Listed are 7 crystals with the zinc-blende structure with their maximum zone-centre phonon frequency without LO shift, volume per atom and bulk modulus, as calculated by rev-vdW-DF2 in CP2K 2026.2.

| crystal | max. phonon at Γ, no LO shift (cm⁻¹) | volume per atom (Å³) | bulk modulus (GPa) |
|---|---|---|---|
| GePb | 169 | 33.863 | 35 |
| InAs | 203 | 29.639 | 49 |
| SiSn | 333 | 28.133 | 54 |
| GaAs | 241 | 23.815 | 60 |
| AlAs | 350 | 23.492 | 67 |
| SiGe | 396 | 22.002 | 73 |
| BAs | 678 | 13.911 | 130 |

For GePb, a volume per atom of 33.863 Å³ is obtained, the largest in the table. The smallest, 13.911 Å³, is obtained for BAs. Sorting the table by bulk modulus and by volume per atom gives sequences that are exact reverses of each other. Each step down the group raises the volume per atom, as the series BAs 13.911 Å³, AlAs 23.492 Å³, GaAs 23.815 Å³, InAs 29.639 Å³ shows.